### Overview of the calculated maximum gap near the Fermi level, change in volume per atom and distance to the site's neighbours of point defects in crystals that contain barium

The maximum gap near the Fermi level, change in volume per atom and distance to the site's neighbours of 10 point defects in crystals that contain barium are listed in the table below. All values were calculated with r2SCAN+D3(BJ)-ATM in the unnamed code.

```
crystal	crystal structure	defect	max. gap near the Fermi level (eV)	change in volume (%)	mean distance to neighbours (Å)
BaIF	P4/nmm	Te-doped, cell of 24 atoms	3.087	0.527	3.98
Ba3In2SeO5	P4/mmm	P-doped, cell of 44 atoms	0.248	0.155	3.86
Ba3BPO3	P6_3/mmc	Si-doped, cell of 48 atoms	1.325	0.385	3.47
BaO	NiAs type	4.17% Br	2.908	3.100	3.07
Ba2LaTaO6	R-3	Se-doped, cell of 30 atoms	3.027	4.457	2.69
BaZrO3	cubic perovskite	Br-doped, cell of 40 atoms	3.547	3.260	2.51
Ba2LaSbO6	R-3	P-doped, cell of 40 atoms	2.275	3.260	2.36
Ba2LaRuO6	P-1	F-doped, cell of 40 atoms	0.830	0.377	2.13
Ba2ZrSnO6	Fm-3m	Sb-doped, cell of 40 atoms	2.592	1.074	2.11
Ba3SiO5	I4/mcm	B-doped, cell of 72 atoms	4.062	-1.015	1.51
```

The largest maximum gap near the Fermi level in the table is found for B-doped Ba3SiO5 (4.062 eV), and the smallest maximum gap near the Fermi level for P-doped Ba3In2SeO5 (0.248 eV). No clear relation between change in volume per atom and maximum gap near the Fermi level is apparent in this table.